Using SIESTA 5.4.2 and vdW-DF, we determined the mean nearest-neighbour distance, formation energy and density of states near the Fermi level of 9 crystals that contain niobium. The table summarizes these results.

```
crystal	structure	mean nearest-neighbour distance (Å)	formation energy (eV/atom)	DOS within 0.2 eV of the Fermi level (states/eV per atom)
TaNbW2	F-43m	2.827	-0.0717	0.732
NbW	Cmme	2.784	-0.0402	0.670
NbAl3Ni2	P4/mmm	2.592	-0.5242	0.433
NbSi2	Cmcm	2.563	-0.2157	0.437
NbWS4	P-6m2	2.484	-1.1742	0.483
HfNbC2	P4/mmm	2.296	-0.8869	0.317
NbWCN	R3m	2.182	-0.4616	0.376
NbSi2C3	P3m1	1.961	-0.0459	0.506
NbWO5	I4mm	1.895	-2.3992	0.293
```

The extremes of the formation energy were -0.0402 eV/atom for NbW and -2.3992 eV/atom for NbWO5. Crystals with a higher density of states near the Fermi level mostly showed a higher formation energy as well. The comparison of NbWS4 with NbWCN ran counter to this: a density of states near the Fermi level of 0.483 states/eV per atom against 0.376 states/eV per atom came with a formation energy of -1.1742 eV/atom against -0.4616 eV/atom, so the formation energy of NbWS4 was lower.